Outward shift of the neighbours and maximum shift of a host atom across a set of point defects in crystals that contain aluminium

For 15 point defects in crystals that contain aluminium, we calculated the outward shift of the neighbours and maximum shift of a host atom with MEAM in LAMMPS 22 Jul 2025, and the results are listed in the table.

| crystal | crystal structure | defect | mean outward shift of neighbours (Å) | max. shift of a host atom (Å) |
|---|---|---|---|---|
| Al3Pt2 | P-3m1 | Pt vacancy, cell of 44 atoms | -0.027 | 0.26 |
| Al5Ni2 | C2/m | Al-on-Ni antisite, cell of 28 atoms | 0.048 | 0.25 |
| Al4CoNi3 | Im-3m | Ni-on-Al antisite, cell of 32 atoms | 0.107 | 0.20 |
| Al2Pt | antifluorite | Al vacancy, cell of 23 atoms | -0.188 | 0.19 |
| Al7Ni | C2/m | Al-on-Ni antisite, cell of 32 atoms | 0.054 | 0.17 |
| Al5Ni | P2/m | Ni-on-Al antisite (next to 10 Al and 2 Ni), cell of 36 atoms | -0.061 | 0.15 |
| AlCo | CsCl type | Co-on-Al antisite, cell of 32 atoms | 0.120 | 0.14 |
| Ti2AlN3 | C2/m | N vacancy (site 3 of 4), cell of 35 atoms | -0.002 | 0.08 |
| Al9Co7 | Pm-3m | Al-on-Co antisite (site 2 of 3), cell of 32 atoms | 0.080 | 0.08 |
| AlFe3 | Cu3Au type | Fe vacancy, cell of 31 atoms | -0.040 | 0.07 |
| MgAl2 | I4/mmm | Al vacancy, cell of 26 atoms | -0.011 | 0.07 |
| AlN | wurtzite | N vacancy, +1% biaxial strain in the (0001) plane, cell of 35 atoms | 0.047 | 0.06 |
| AlPt | P2_13 | Al-on-Pt antisite, cell of 32 atoms | 0.044 | 0.06 |
| Al | fcc | Al vacancy, cell of 26 atoms | -0.032 | 0.03 |
| TiAl2 | Cmmm | Ti-on-Al antisite (site 1 of 3), cell of 36 atoms | 0.006 | 0.01 |

For this set of crystals, maximum shift of a host atom and outward shift of the neighbours appear to be unrelated. Of all the crystals listed, the Pt vacancy in Al3Pt2 has the largest maximum shift of a host atom (0.26 Å) and the Ti-on-Al antisite in TiAl2 the smallest (0.01 Å). If we split the table, the 4 crystals that contain nickel average 0.19 Å in maximum shift of a host atom, and the rest average 0.10 Å.